**Crystals of space group P4mm that contain nickel and their computed elastic constant C33, mean nearest-neighbour distance and elastic constant C13**

These are my EAM results from LAMMPS for 6 crystals of space group P4mm that contain nickel, listing the elastic constant C33, mean nearest-neighbour distance and elastic constant C13 of each.

```
crystal       C33 (GPa)  mean nearest-neighbour distance (Å)  C13 (GPa)
Fe6Co6NiPt       221.11                                 2.45        170
Ni3Au5           152.84                                 2.63        143
Fe2Co3Ni3        192.63                                 2.51        143
CoNi2Cu          216.69                                 2.49        135
Co3NiCu5Pt       194.27                                 2.52        129
Ti2TaAl11Ni2      72.31                                 2.78         60
```

The elastic constant C33 and the mean nearest-neighbour distance run against each other fairly well: a higher elastic constant C33 mostly means a smaller mean nearest-neighbour distance, with some exceptions. One case that doesn't fit is Co3NiCu5Pt compared with Fe2Co3Ni3. The elastic constant C33 of Co3NiCu5Pt is 194.27 GPa and that of Fe2Co3Ni3 is 192.63 GPa, but the mean nearest-neighbour distance of Co3NiCu5Pt (2.52 Å) is larger than the 2.51 Å of Fe2Co3Ni3. Ti2TaAl11Ni2 has the largest mean nearest-neighbour distance in the table at 2.78 Å, and Fe6Co6NiPt has the smallest mean nearest-neighbour distance at 2.45 Å.